### Table of band gaps for crystals that contain lanthanum

The table below lists the band gaps of 15 crystals that contain lanthanum, calculated with PW91 in FLEUR MaX-R8.1. All calculations used structures that had previously been relaxed with r2SCAN. The mean atomic mass in the table is not a calculated result but follows directly from the chemical formula.

| crystal | band gap (eV) | mean atomic mass (u) |
|---|---|---|
| NaLaTi2O6 (Fm-3m) | 1.83 | 35.36 |
| NaLaZr2O6 (Fm-3m) | 2.54 | 44.03 |
| La2ScAlO6 (I4/m) | 3.57 | 44.58 |
| BaLaTiAlO6 (F-43m) | 2.84 | 44.71 |
| NaLaSn2O6 (Fm-3m) | 1.69 | 49.53 |
| LaTiAlPbO6 (F-43m) | 2.57 | 51.70 |
| NaLaHf2O6 (Fm-3m) | 2.74 | 61.49 |
| La2O3 (P-3m1) | 3.85 | 65.16 |
| CaLaAuSi3 (Amm2) | 0.00 | 76.70 |
| LaLuRu6Si4 (P6/mmm) | 0.00 | 86.05 |
| LaZn2 (Imma) | 0.00 | 89.89 |
| LaRh2As2 (P4/nmm) | 0.00 | 98.91 |
| LaPd2Sb2 (P4/nmm) | 0.00 | 119.05 |
| LaIn2 (Imma) | 0.00 | 122.85 |
| LiLaBi2 (P4/nmm) | 0.00 | 140.95 |

The band gap increases monotonically in the series NaLaTi2O6 1.83 eV, NaLaZr2O6 2.54 eV, NaLaHf2O6 2.74 eV, where only one element changes, moving down a group. In general, the mean atomic mass is lower where the band gap is larger.

Against this tendency, La2O3 has a larger band gap than NaLaTi2O6 (3.85 eV and 1.83 eV) but a higher mean atomic mass (65.16 u and 35.36 u). The 8 crystals that contain oxygen have a mean band gap of 2.70 eV, compared with 0.00 eV for the remaining ones.